This entry collects minimum direct gap and effective electron mass of 6 crystals of space group P2/m that contain oxygen. We calculated everything with LDA, using SIESTA. All geometries had been relaxed with PBEsol before this step. The column for mean atomic mass is just taken from the formula, no calculation involved.

| crystal | minimum direct gap (eV) | mean atomic mass (u) | electron mass (mₑ) |
|---|---|---|---|
| Si3GeO8 | 3.641 | 23.74 | 0.5 |
| Si2GeSnO8 | 2.215 | 31.29 | 0.3 |
| Mg6SO5 | 1.762 | 21.49 | 0.3 |
| ScIn3Cu4O8 | 0.740 | 48.22 | 0.5 |
| AlIn3Cu4O8 | 0.640 | 47.10 | 0.5 |
| GaIn3Cu4O8 | 0.459 | 49.77 | 0.4 |

In most cases the crystal with the larger minimum direct gap has the lower mean atomic mass. Si3GeO8 and Mg6SO5 don't fit this. The minimum direct gap of Si3GeO8 is larger (3.641 eV vs. 1.762 eV), but its mean atomic mass of 23.74 u is higher than the 21.49 u of Mg6SO5. Si3GeO8 comes out with the largest minimum direct gap, 3.641 eV. The smallest minimum direct gap belongs to GaIn3Cu4O8, at 0.459 eV. Whether all of these crystals can be made is not something these calculations tell us, and some of them exist only on paper.